## Calculated net spin moments per atom for crystals of space group Pm-3m

For 8 crystals of space group Pm-3m, the net spin moments per atom were calculated with TPSS using VASP, and the results are collected in the table below. Note on method: the structures were relaxed with PBEsol ahead of, and independently of, the calculations reported here. Of the quantities tabulated, only the mean atomic mass is obtained from the formula rather than calculated.

<table>
<tr><th>crystal</th><th>mean atomic mass (u)</th><th>net moment per atom (μB)</th></tr>
<tr><td>MgCo3C</td><td>42.62</td><td>0.2</td></tr>
<tr><td>CdNi3O4</td><td>44.06</td><td>0.7</td></tr>
<tr><td>CdCo3O4</td><td>44.15</td><td>1.1</td></tr>
<tr><td>ZnCo3C</td><td>50.84</td><td>0.2</td></tr>
<tr><td>Fe3PdN</td><td>57.59</td><td>1.6</td></tr>
<tr><td>Fe13Ge3</td><td>58.99</td><td>1.6</td></tr>
<tr><td>Fe13Sn3</td><td>67.63</td><td>1.8</td></tr>
<tr><td>Pr3InN</td><td>110.31</td><td>1.4</td></tr>
</table>

If the table is divided according to whether the crystals contain iron, the 3 that do have a mean net spin moment per atom of 1.7 μB and the rest 0.7 μB. On balance, a higher mean atomic mass goes with a larger net spin moment per atom in this set. ZnCo3C and CdNi3O4 illustrate an exception: the mean atomic mass of ZnCo3C (50.84 u) is higher than that of CdNi3O4 (44.06 u), but the net spin moment per atom of ZnCo3C (0.2 μB) is smaller than that of CdNi3O4 (0.7 μB).